Table of distance to the site's neighbours and change in volume per atom for point defects in crystals that contain aluminium

We ran MACE-MPA-0 calculations in MACE on 12 point defects in crystals that contain aluminium, and the table shows the resulting distance to the site's neighbours and change in volume per atom.

```json
[
  {"crystal": "Y2Sc2AlN5", "crystal structure": "R3m", "defect": "S-doped, cell of 30 atoms", "mean distance to neighbours (Å)": 2.57, "change in volume (%)": 3.02},
  {"crystal": "AlCo", "crystal structure": "P-3m1", "defect": "8.33% Sn", "mean distance to neighbours (Å)": 2.77, "change in volume (%)": 2.95},
  {"crystal": "Al2O3", "crystal structure": "C2/m", "defect": "P-doped, cell of 60 atoms", "mean distance to neighbours (Å)": 2.27, "change in volume (%)": 2.03},
  {"crystal": "Ti2AlN", "crystal structure": "P6_3/mmc", "defect": "2.78% Pb", "mean distance to neighbours (Å)": 2.63, "change in volume (%)": 1.02},
  {"crystal": "Al6Co", "crystal structure": "I4/mmm", "defect": "Cu-doped, cell of 35 atoms", "mean distance to neighbours (Å)": 2.52, "change in volume (%)": 0.84},
  {"crystal": "Al7Ni", "crystal structure": "I4/mmm", "defect": "3.57% Ga", "mean distance to neighbours (Å)": 2.87, "change in volume (%)": 0.28},
  {"crystal": "Ti3Al", "crystal structure": "P6_3/mmc", "defect": "Ta-doped, −2.25% biaxial strain in the (0001) plane, cell of 24 atoms", "mean distance to neighbours (Å)": 2.83, "change in volume (%)": 0.21},
  {"crystal": "AlGaInN3", "crystal structure": "Cm", "defect": "Cd-doped, cell of 36 atoms", "mean distance to neighbours (Å)": 2.23, "change in volume (%)": 0.12},
  {"crystal": "LaYAl2O6", "crystal structure": "R32", "defect": "Zr-doped, cell of 40 atoms", "mean distance to neighbours (Å)": 2.18, "change in volume (%)": -0.56},
  {"crystal": "YAlAsP", "crystal structure": "Pmm2", "defect": "10% Si", "mean distance to neighbours (Å)": 2.34, "change in volume (%)": -0.62},
  {"crystal": "Al3Ga3SbAs5", "crystal structure": "P3m1", "defect": "16.7% Si", "mean distance to neighbours (Å)": 2.55, "change in volume (%)": -0.63},
  {"crystal": "Ta3AlC2", "crystal structure": "P6_3/mmc", "defect": "25% Fe", "mean distance to neighbours (Å)": 2.92, "change in volume (%)": -0.74}
]
```

The change in volume per atom does not follow the distance to the site's neighbours in any recognisable pattern across this set. Although the distance to the site's neighbours of S-doped Y2Sc2AlN5 (2.57 Å) is almost equal to that of Al3Ga3SbAs5 with 16.7% Si (2.55 Å), the two crystals differ markedly in change in volume per atom: 3.02 % against -0.63 %.